# Crystals of space group P4/mmm compared by volume per atom and density of states near the Fermi level

For 9 crystals of space group P4/mmm we give the volume per atom and density of states near the Fermi level. All values were computed with PBEsol using VASP 6.6.1.

```json
[
  {"crystal": "Al4NiCu", "volume per atom (Å³)": 15.35, "DOS within 0.2 eV of the Fermi level (states/eV per atom)": 0.34},
  {"crystal": "Fe3Pd4Pt", "volume per atom (Å³)": 13.68, "DOS within 0.2 eV of the Fermi level (states/eV per atom)": 0.80},
  {"crystal": "NaPb", "volume per atom (Å³)": 27.47, "DOS within 0.2 eV of the Fermi level (states/eV per atom)": 0.44},
  {"crystal": "Cs2GaTlCl6", "volume per atom (Å³)": 30.16, "DOS within 0.2 eV of the Fermi level (states/eV per atom)": 0.18},
  {"crystal": "CaFeO2", "volume per atom (Å³)": 11.32, "DOS within 0.2 eV of the Fermi level (states/eV per atom)": 0.46},
  {"crystal": "ZnSiAs2", "volume per atom (Å³)": 16.84, "DOS within 0.2 eV of the Fermi level (states/eV per atom)": 0.44},
  {"crystal": "Y6ZnInC2", "volume per atom (Å³)": 22.76, "DOS within 0.2 eV of the Fermi level (states/eV per atom)": 0.87},
  {"crystal": "HfTaMo2", "volume per atom (Å³)": 16.97, "DOS within 0.2 eV of the Fermi level (states/eV per atom)": 1.14},
  {"crystal": "InPbO2", "volume per atom (Å³)": 16.10, "DOS within 0.2 eV of the Fermi level (states/eV per atom)": 0.31}
]
```

HfTaMo2 has the highest density of states near the Fermi level in the table (1.14 states/eV per atom) and Cs2GaTlCl6 the lowest (0.18 states/eV per atom). No clear link between the density of states near the Fermi level and the volume per atom can be seen here.